For 6 nitrogen vacancies we calculated the outward shift of the neighbours, defect formation energy and maximum shift of a host atom with SevenNet-l3i5 in SevenNet. The values are set out in the following table.

```
crystal	crystal structure	defect	mean outward shift of neighbours (Å)	defect formation energy (eV)	max. shift of a host atom (Å)
NaCNO	R3m	N vacancy, cell of 31 atoms	-0.53	2.3	0.6
TiNbN2	I4_1/amd	N vacancy, cell of 31 atoms	-0.04	2.0	0.1
Sc4InN5	C2/m	N vacancy (next to 2 In and 4 Sc), cell of 29 atoms	0.03	2.3	0.2
BN	wurtzite	N vacancy, cell of 47 atoms	0.05	5.9	0.1
Al2InN3	Cmc2_1	N vacancy (3-fold site), cell of 47 atoms	0.10	4.7	0.5
Ti3CN2	I4/mmm	N vacancy, cell of 29 atoms	0.10	2.8	0.2
```

The highest defect formation energy belongs to the N vacancy in BN (5.9 eV) and the lowest to the N vacancy in TiNbN2 (2.0 eV). There is a general tendency for the outward shift of the neighbours to be larger where the defect formation energy is higher. Compare the N vacancy in BN with the N vacancy in Ti3CN2: defect formation energy 5.9 eV against 2.8 eV, outward shift of the neighbours 0.05 Å against 0.10 Å. Here the higher defect formation energy comes with a smaller outward shift of the neighbours, contrary to the tendency.